We calculated the maximum shift of a host atom, outward shift of the neighbours and defect formation energy of 14 point defects in crystals that contain oxygen with PET-OMat-S, using UPET, and collected the results in the table below.

```
crystal    crystal structure                                             defect  max. shift of a host atom (Å)  mean outward shift of neighbours (Å)  defect formation energy (eV)
Cu5Ag3O4                P2/m         Ag vacancy (site 2 of 3), cell of 23 atoms                            0.2                                 −0.23                           0.3
LiO                 P6_3/mmc                        O vacancy, cell of 31 atoms                            0.2                                 −0.15                          −2.0
Al2O3                   C2/m          O vacancy (site 3 of 3), cell of 29 atoms                            0.2                                 −0.04                           1.7
TiO                    P-62m         Ti vacancy (3-fold site), cell of 35 atoms                            0.1                                  0.04                           2.2
RbAlSiO4                P6_3                       Rb vacancy, cell of 41 atoms                            0.2                                  0.05                           3.6
LiAlSn2O6                 R3  Li-on-Sn antisite (site 1 of 2), cell of 40 atoms                            0.4                                  0.10                           4.6
GaPbBO4                 Pnma                       Ga vacancy, cell of 27 atoms                            0.4                                  0.13                           9.0
Y2Zr2O7                Fd-3m                       Zr vacancy, cell of 43 atoms                            0.3                                  0.14                          15.4
AlInO3                   R3c                       In vacancy, cell of 39 atoms                            0.2                                  0.14                           7.6
GaAgO2              P6_3/mmc                       Ga vacancy, cell of 31 atoms                            0.1                                  0.14                           7.8
ZnAlInO4                Imma                       Zn vacancy, cell of 27 atoms                            0.2                                  0.16                           5.6
HfTiO4                 I-4m2                       Hf vacancy, cell of 29 atoms                            0.4                                  0.16                          16.5
LiTa2AgO6                 R3         Ta vacancy (site 2 of 2), cell of 39 atoms                            1.2                                  0.18                          13.0
AlGa3O6                   R3         Ga vacancy (site 1 of 3), cell of 39 atoms                            0.3                                  0.18                           8.4
```

The outward shift of the neighbours tended to rise with the defect formation energy. The comparison of the Ga vacancy in GaPbBO4 with the Zn vacancy in ZnAlInO4 ran counter to this: a defect formation energy of 9.0 eV against 5.6 eV came with an outward shift of the neighbours of 0.13 Å against 0.16 Å, so the outward shift of the neighbours of the Ga vacancy in GaPbBO4 was smaller.

Neutral defects were assumed throughout. Atoms added or removed were exchanged with the pure elements when computing defect energies.